The table lists the distance to the site's neighbours and change in volume per atom of 14 point defects in crystals that contain niobium, calculated with PBE in VASP 6.6.1.

\begin{tabular}{lrrrr}
\hline
crystal & crystal structure & defect & mean distance to neighbours (Å) & change in volume (\%) \\
\hline
Ba2NbRuO6 & P4/mmm & 16.7\% N & 2.07 & 1.00 \\
NbMnO4 & Cmmm & Hf-doped, cell of 24 atoms & 2.07 & 1.07 \\
ZrHfNbN3 & Imm2 & Ta-doped, cell of 30 atoms & 2.24 & -0.73 \\
TaNbB2O8 & I-4m2 & Sn-doped, cell of 48 atoms & 2.15 & 1.03 \\
HfNbN2 & P-6m2 & 11.1\% W & 2.18 & -0.34 \\
Nb3Ga & Pm-3n & Zr-doped, cell of 32 atoms & 3.05 & 0.83 \\
Nb3AsP2 & C2 & 25\% Si & 2.60 & 1.14 \\
Ta3NbN4O4 & Cm & 8.33\% C & 2.00 & 0.60 \\
Ta3NbO10 & Pmm2 & Re-doped, cell of 28 atoms & 2.12 & 0.51 \\
Nb2MoCN2 & P-6m2 & In-doped, cell of 24 atoms & 2.31 & 2.26 \\
TaNb3N4 & P-6m2 & Sn-doped, cell of 32 atoms & 2.38 & 1.46 \\
NbW3B4 & Amm2 & N-doped, cell of 24 atoms & 2.03 & 1.09 \\
Y2TaNbO8 & C2 & Al-doped, cell of 24 atoms & 2.46 & -1.28 \\
TaNb3Al12 & Pmmm & V-doped, cell of 32 atoms & 2.80 & -0.90 \\
\hline
\end{tabular}

At 2.26 %, the change in volume per atom of In-doped Nb2MoCN2 is the largest. At -1.28 %, that of Al-doped Y2TaNbO8 is the smallest. In this table, distance to the site's neighbours and change in volume per atom show no clear relation.